For 6 crystals that contain gallium, effective electron mass and band gap as calculated with LDA using CP2K 2026.2. Geometries come from a relaxation with rVV10.

```
crystal,electron mass (mₑ),band gap (eV)
Ga2Ge2O5 (P-3m1),0.2,0.619
GaInBN3 (Amm2),0.2,0.483
AlGaBN3 (Amm2),0.4,2.099
ScGaBN3 (Amm2),0.4,0.851
AlGa2B2N5 (Imm2),0.5,2.866
GaB3P2N2 (Pmm2),0.5,0.482
```

No clear link between band gap and effective electron mass appears here.